### Maximum atomic spin moment and maximum gap near the Fermi level of point defects in crystals that contain oxygen

This table lists the maximum atomic spin moment and maximum gap near the Fermi level of 7 point defects in crystals that contain oxygen. The values were calculated with MS2 in GPAW 26.7.0. The crystal structures had been relaxed with PBEsol before these calculations.

```
crystal     crystal structure                        defect  max. spin moment of an atom (μB)  max. gap near the Fermi level (eV)
Hf2TiVO8                   Cm                       12.5% N                              0.00                                 1.9
CsReO4               I4_1/amd     W-doped, cell of 24 atoms                              0.16                                 3.8
RbSn2P3O12                R-3    Bi-doped, cell of 36 atoms                              0.17                                 2.7
KAlGeO4                  P31c                        25% Si                              0.18                                 2.3
Si3GeO8                   P-4    As-doped, cell of 24 atoms                              0.32                                 1.8
HfTi3O8                  P2/m                      12.5% Cl                              0.36                                 2.2
ZrO2                   P2_1/c  Zr vacancy, cell of 23 atoms                              0.47                                 2.6
```

The table spans values of the maximum atomic spin moment from 0.00 μB to 0.47 μB. The top value is found for the Zr vacancy in ZrO2. The bottom value is found for Hf2TiVO8 with 12.5% N. In this table, the maximum atomic spin moment and the maximum gap near the Fermi level are not clearly related.